Below are 8 films that contain aluminium with their electron affinity, band gap and mean nearest-neighbour distance, all computed with PBE using VASP 6.6.1.

| crystal | crystal structure | film | electron affinity (eV) | band gap (eV) | mean nearest-neighbour distance (Å) |
|---|---|---|---|---|---|
| Al4AsP3(010) | Cm | 5.9 Å | 5.11 | 0.4 | 2.3675 |
| Al2InSb2As(010) | Cm | 8.7 Å | 3.93 | 0.9 | 2.5797 |
| Al2GaAs3(010) | – | 12 Å, As at the surface | 4.08 | 1.1 | 2.4682 |
| Al3Ga2As5(100) | – | 8 Å, As at the surface | 4.04 | 1.2 | 2.4619 |
| AlGa5N6(10-10) | P31m | 4.8 Å | 4.25 | 1.3 | 1.8758 |
| Al5Ga3B2N10(11-20) | – | 8 Å, B at the surface | 3.20 | 2.1 | 1.7365 |
| AlB2N3(010) | Cm | 6.6 Å | 2.83 | 2.2 | 1.5350 |
| RbAlO2(010) | Pna2_1 | 11.9 Å | 1.71 | 2.8 | 2.0277 |

The largest band gap belongs to RbAlO2(010), at 2.8 eV, and the smallest band gap to Al4AsP3(010), at 0.4 eV. A larger band gap generally goes with a smaller electron affinity here, though not in every case.

Not every pair fits. Although the band gap of AlGa5N6(10-10) is larger than that of Al2InSb2As(010) (1.3 eV, 0.9 eV), its electron affinity, 4.25 eV, is larger than the 3.93 eV of Al2InSb2As(010). Crystals that contain arsenic (4 in the table) average 0.9 eV in band gap, while the others average 2.1 eV.